Calculated density of states near the Fermi level, work function and mean nearest-neighbour distance of films with (100) faces that contain germanium

For 7 films with (100) faces that contain germanium, the density of states near the Fermi level, work function and mean nearest-neighbour distance were calculated with PBE using VASP 6.6.1, and the results are collected in the table below.

\begin{tabular}{lrrrrr}
\hline
crystal & crystal structure & film & DOS within 0.2 eV of the Fermi level (states/eV per atom) & work function (eV) & mean nearest-neighbour distance (Å) \\
\hline
HfTiSi2Ge2(100) & C2 & 6.6 Å & 0.598 & 4.13 & 2.62 \\
ZrTiSi2Ge2(100) & C2 & 8.8 Å & 0.514 & 4.05 & 2.58 \\
TiCuGe(100) & Cmcm & 5.6 Å & 0.879 & 4.07 & 2.52 \\
PtGe2(100) & – & 12 Å, Ge at the surface & 0.506 & 4.73 & 2.48 \\
NiGe(100) & Pnma & 13.5 Å & 0.486 & 4.58 & 2.37 \\
CoNi3Si3Ge(100) & – & 8 Å, Ge at the surface & 0.441 & 4.91 & 2.30 \\
Si3GeC2(100) & I-4m2 & 6.6 Å & 0.202 & 4.41 & 1.94 \\
\hline
\end{tabular}

The density of states near the Fermi level and the mean nearest-neighbour distance tend to increase together: crystals with a higher density of states near the Fermi level mostly show a larger mean nearest-neighbour distance. TiCuGe(100) departs from this tendency: its density of states near the Fermi level is higher than that of HfTiSi2Ge2(100) (0.879 states/eV per atom against 0.598 states/eV per atom), yet its mean nearest-neighbour distance is smaller (2.52 Å against 2.62 Å). The density of states near the Fermi level ranges from 0.202 states/eV per atom for Si3GeC2(100) to 0.879 states/eV per atom for TiCuGe(100). Among the 3 crystals that contain titanium, the density of states near the Fermi level averages 0.664 states/eV per atom, whereas the remaining crystals average 0.409 states/eV per atom.